In the table that follows, 14 crystals that contain niobium are listed together with their bulk modulus, density, Young's modulus and minimum optical phonon frequency. These values were not measured but calculated, with PET-MAD-S 1.6 in UPET 0.3.1.

```
crystal             bulk modulus (GPa)  density (g/cm³)  Young's modulus (GPa)  min. optical phonon at Γ (cm⁻¹)
Nb2CS (Imm2)                    195.00            7.053                    318                           157.84
Nb2F (Fmmm)                     154.97            7.119                    172                           138.93
Nb2Mo3 (C2/m)                   155.39            9.471                    178                           124.30
NbAl5 (P6_322)                  107.84            3.948                    130                           123.62
NbMo5 (P2/m)                    170.12            9.845                    230                           117.66
Hf3Ti2NbC6 (C2/m)               233.49            9.585                    427                           110.95
NbAlPtRu (P4mm)                 199.82           11.491                    177                            94.71
NbRe3Te4S4 (R3m)                 63.28            8.061                     68                            88.90
TiNbPtRu (P4mm)                 187.87           11.621                    154                            84.19
HfNb2MoC4 (C2/m)                282.04            9.382                    399                            75.78
ZrHf2Nb2N5 (I4mm)               235.15           10.231                    277                            52.84
Nb2AlN3 (C2/m)                  268.91            7.079                    369                          −107.43
NbV2Mo2C5 (I4/mmm)              261.37            7.358                    351                          −127.90
Ti2TaNbN4 (Cmmm)                265.12            8.700                    310                          −215.23
```

Of all the crystals listed, HfNb2MoC4 had the highest bulk modulus and NbRe3Te4S4 the lowest. The bulk modulus and the Young's modulus went largely together: a higher bulk modulus usually came with a higher Young's modulus. One exception was Ti2TaNbN4: its bulk modulus was higher than that of Hf3Ti2NbC6 (265.12 GPa against 233.49 GPa), yet its Young's modulus, 310 GPa, was lower than the 427 GPa of Hf3Ti2NbC6. Similarly, NbAlPtRu showed a higher bulk modulus than NbMo5 (199.82 GPa and 170.12 GPa, respectively) and nevertheless a Young's modulus that was lower (177 GPa and 230 GPa). The crystals Hf3Ti2NbC6 and ZrHf2Nb2N5 had nearly the same bulk modulus, 233.49 GPa and 235.15 GPa, but clearly different values of the Young's modulus: 427 GPa and 277 GPa. Crystals that contain nitrogen, of which there were 3, had a mean bulk modulus of 256.39 GPa, compared with 182.84 GPa for all others.

The phonon frequencies were listed with imaginary modes given as negative numbers. Any such mode meant that the structure, as built, was not stable. These calculations said nothing about whether all the crystals could actually be made, and several existed only on paper.